This table lists 8 crystals of four elements together with their band gap and volume per atom, each computed with N12-SX as implemented in VASP.

```
crystal              band gap (eV)  volume per atom (Å³)
KLiCdTe2 (I-4m2)              2.25                  31.2
KLiMgTe2 (I-4m2)              3.13                  30.5
Al3AgAs2Se2 (P-4m2)           2.20                  23.7
KLiZnTe2 (I-4m2)              2.42                  28.4
Ca2MgPN (P4/mmm)              0.32                  18.3
In3AgAs2Se2 (P-4m2)           0.47                  28.3
KLiHgTe2 (I-4m2)              1.36                  31.0
Ca2MgSbN (P4/mmm)             0.00                  20.4
```

Of the crystals considered, KLiMgTe2 has the largest band gap, at 3.13 eV, whereas Ca2MgSbN has the smallest, at 0.00 eV. On the whole, the data show a positive tendency, with a larger band gap mostly found alongside a larger volume per atom. KLiCdTe2 and KLiMgTe2 run counter to this tendency. The volume per atom of KLiCdTe2 (31.2 Å³) exceeds that of KLiMgTe2 (30.5 Å³), whereas the band gap of KLiCdTe2 (2.25 eV) is smaller than that of KLiMgTe2 (3.13 eV). A mean band gap of 2.29 eV is obtained for the 4 crystals that contain potassium, as opposed to 0.75 eV for the rest of the set. The synthesisability of all these crystals cannot be assessed from such calculations, and certain of them are known only as hypothetical structures.